Comparison of point defects in crystals that contain zirconium by distance to the site's neighbours, change in volume per atom and density of states near the Fermi level

This entry collects 14 point defects in crystals that contain zirconium. For each one, the distance to the site's neighbours, change in volume per atom and density of states near the Fermi level were calculated with r2SCAN, and the runs were done in VASP 6.6.1.

| crystal | crystal structure | defect | mean distance to neighbours (Å) | change in volume (%) | DOS within 0.4 eV of the Fermi level (states/eV per atom) |
|---|---|---|---|---|---|
| Zr6CN5 | Cmmm | 10% O | 2.369 | 0.08 | 0.312 |
| Zr2TiPtSi4 | Pm | 25% Zn | 2.673 | -2.90 | 0.419 |
| Zr2Fe | I4/mcm | Al-doped, cell of 24 atoms | 2.832 | 2.07 | 0.970 |
| ZrZn2 | cubic Laves | Nb-doped, cell of 24 atoms | 3.033 | -1.32 | 0.915 |
| ZrN | rock salt | 12.5% V | 2.256 | -2.28 | 0.280 |
| ZrNbC2 | R-3m | 25% Sc | 2.331 | -0.61 | 0.280 |
| Zr3Ti2Si3 | P6_3/mcm | 25% Hf | 2.764 | 1.95 | 0.532 |
| Zr3NbN4 | I4/mmm | 12.5% O | 2.318 | 0.15 | 0.389 |
| Zr2Hf5NbN8 | Pm | 12.5% O | 2.364 | 0.44 | 0.284 |
| ZrTiCN | R3m | Hf-doped, cell of 28 atoms | 2.258 | -0.34 | 0.285 |
| ZrHf5N6 | P-6m2 | 5.56% B | 2.289 | 1.11 | 0.234 |
| Zr3N2 | R-3c | 8.33% Pb | 2.690 | 2.92 | 0.453 |
| ZrTiN2 | P-6m2 | 25% Ta | 2.194 | -1.66 | 0.354 |
| ZrAlNi | P-62m | 16.7% Au | 2.604 | 2.93 | 0.617 |

By and large, the distance to the site's neighbours and the density of states near the Fermi level rise together here: where the distance to the site's neighbours is larger, the density of states near the Fermi level is usually higher too. Compare ZrNbC2 with 25% Sc with ZrTiN2 with 25% Ta. The distance to the site's neighbours is 2.331 Å for ZrNbC2 with 25% Sc and 2.194 Å for ZrTiN2 with 25% Ta, so ZrNbC2 with 25% Sc has the larger distance to the site's neighbours. Even so, its density of states near the Fermi level is lower: 0.280 states/eV per atom against 0.354 states/eV per atom.

Among these crystals, 8 contain nitrogen. Their mean density of states near the Fermi level is 0.324 states/eV per atom, while the rest have a mean density of states near the Fermi level of 0.622 states/eV per atom. The highest density of states near the Fermi level in the table belongs to Al-doped Zr2Fe, at 0.970 states/eV per atom. At the other end, ZrHf5N6 with 5.56% B has the lowest density of states near the Fermi level, at 0.234 states/eV per atom.